Crystals that contain rhenium: computed mean nearest-neighbour distance and formation energy

Using SIESTA 5.4.2 at the LDA level, we obtain the mean nearest-neighbour distance and formation energy of 16 crystals that contain rhenium, listed in the table.

| crystal | structure | mean nearest-neighbour distance (Å) | formation energy (eV/atom) |
|---|---|---|---|
| NiReP | Pnma | 2.2285 | -0.351 |
| NbRe3Se4S4 | Pm | 2.4264 | -0.658 |
| Pd5Re3 | Pmm2 | 2.6748 | -0.005 |
| ReW2MoTe8 | Pm | 2.7247 | -0.039 |
| Mn2ReSi | Heusler | 2.4575 | -0.244 |
| Re2Se3S | P3m1 | 2.4839 | -0.176 |
| ReSeS | P3m1 | 2.4444 | -0.363 |
| ReWTe2S2 | Pm | 2.4806 | -0.453 |
| ReMo3Se8 | Pmm2 | 2.5144 | -0.579 |
| VReS4 | P-6m2 | 2.3483 | -0.901 |
| ReTeS | P6_3mc | 2.4921 | -0.172 |
| ReW3O12 | I4mm | 1.8490 | -2.383 |
| ReWMo2Te8 | Pmm2 | 2.7020 | -0.077 |
| ReSnSe4 | P-6m2 | 2.6375 | -0.017 |
| TaAl10Re | P312 | 2.7058 | -0.228 |
| Pt3ReSe7S | P3m1 | 2.4873 | -0.272 |

The mean nearest-neighbour distance spans from 1.8490 Å for ReW3O12 to 2.7247 Å for ReW2MoTe8. Sorting by formation energy, we find that the mean nearest-neighbour distance mostly rises along with it.

A comparison of Mn2ReSi and ReMo3Se8 runs against this tendency. Mn2ReSi has the higher formation energy of the two (-0.244 eV/atom against -0.579 eV/atom), while its mean nearest-neighbour distance (2.4575 Å) is smaller than that of ReMo3Se8 (2.5144 Å). ReSnSe4 and TaAl10Re contradict the tendency too. The formation energy is -0.017 eV/atom for ReSnSe4 and -0.228 eV/atom for TaAl10Re, so ReSnSe4 has the higher formation energy, yet the mean nearest-neighbour distance of ReSnSe4, at 2.6375 Å, is smaller than the value of 2.7058 Å for TaAl10Re.